## Table of mean nearest-neighbour distance and density, crystals of space group P-3m1

Calculations with PET-OMat-S in UPET were carried out for 17 crystals of space group P-3m1. The table gives the resulting mean nearest-neighbour distance and density. The mean atomic mass is not a product of the calculations. It is fixed by the chemical formula.

```
crystal     mean nearest-neighbour distance (Å)  density (g/cm³)  mean atomic mass (u)
Al2GaH9                                    1.72              1.8                 11.06
Sc2GaH9                                    1.81              1.8                 14.06
ScGaBN3                                    1.83              4.2                 27.92
LiTiS2                                     2.50              3.1                 29.73
BaMoP2O8                                   1.70              3.8                 35.27
TiMnP2                                     2.41              4.7                 41.19
MgAl2Ge2                                   2.62              3.7                 44.71
Rb2HfF6                                    2.23              4.6                 51.49
MnMoP2                                     2.36              6.5                 53.21
BaSr2Sn3O9                                 2.23              6.3                 54.18
Rb2PtC2                                    2.19              4.8                 78.01
HfTaNbC3                                   2.26             11.6                 81.40
Nb4BPTe2                                   2.52              7.6                 83.58
NaLiIn2Te2                                 3.25              4.8                 85.80
TaV                                        2.69             11.7                115.95
VCrBi2                                     2.85              9.4                130.22
PdPtTe2                                    2.82             10.4                139.18
```

Averaged over the 3 crystals that contain gallium, the density is 2.6 g/cm³. For the others the average is 6.6 g/cm³. In most cases, a crystal with a higher mean atomic mass also has a higher density. The tendency does not hold for NaLiIn2Te2 and MnMoP2. Although the mean atomic mass of NaLiIn2Te2 is higher (85.80 u, compared with 53.21 u), its density of 4.8 g/cm³ is lower than the 6.5 g/cm³ of MnMoP2. Although the atoms of NaLiIn2Te2 are heavier, it is the less dense of the two because they occupy more room: the volume per atom is 29.73 Å³ for NaLiIn2Te2 against 13.56 Å³ for MnMoP2.